**Crystals that contain silicon: maximum atomic spin moment and formation energy**

The table lists the maximum atomic spin moment and formation energy of 6 crystals that contain silicon, all calculated with PBE+U in VASP.

```
crystal            max. spin moment of an atom (μB)  formation energy (eV/atom)
Gd2Pt3Si2 (Pbam)                               6.89                      -1.149
Eu3In4Si6 (P-3m1)                              6.72                      -0.189
EuCu3Si7 (R-3c)                                6.68                       0.047
CaMn2Si2O8 (P1)                                3.87                      -2.795
LiCoSi2O6 (Cc)                                 3.07                      -2.618
Ba2CrSi2O8 (Pba2)                              2.10                      -3.076
```

Crystals with a larger maximum atomic spin moment mostly have a higher formation energy as well. Gd2Pt3Si2 and EuCu3Si7 break the tendency. The maximum atomic spin moment is larger for Gd2Pt3Si2 (6.89 μB, against 6.68 μB), while the formation energy is lower for Gd2Pt3Si2 (-1.149 eV/atom, against 0.047 eV/atom). The mean formation energy comes to -2.830 eV/atom for the 3 crystals that contain oxygen, against -0.430 eV/atom for the rest. Of all entries, EuCu3Si7 shows the highest formation energy (0.047 eV/atom), while Ba2CrSi2O8 shows the lowest formation energy (-3.076 eV/atom).